**Calculated work function, maximum atomic spin moment and density of states near the Fermi level of films with (110) faces**

Shown below are 6 films with (110) faces with their work function, maximum atomic spin moment and density of states near the Fermi level. All values were calculated with optB88-vdW using SIESTA. All structures used here had previously been relaxed with PBE.

```
crystal	crystal structure	film	work function (eV)	max. spin moment of an atom (μB)	DOS within 0.2 eV of the Fermi level (states/eV per atom)
Co2RhRu(110)	P4/mmm	7.4 Å	4.8	1.505	1.718
FeRh(110)	CsCl type	17.0 Å	4.8	3.235	0.960
Fe(110)	bcc	22.0 Å	4.7	2.618	1.029
Al2CoRh(110)	P4/mmm	4.2 Å	4.6	0.702	1.010
MnAl2Cu(110)	P4/mmm	6.0 Å	4.5	3.056	0.524
MnFeNi2(110)	Pmmm	8.3 Å	4.5	3.872	0.754
```

There is a tendency for a higher density of states near the Fermi level to go with a larger work function. The trend does not hold everywhere. Compared with FeRh(110), Fe(110) has a higher density of states near the Fermi level (1.029 states/eV per atom against 0.960 states/eV per atom), but its work function is smaller (4.7 eV against 4.8 eV). A mean density of states near the Fermi level of 1.229 states/eV per atom is found for the 3 crystals that contain rhodium, against 0.769 states/eV per atom for all other entries.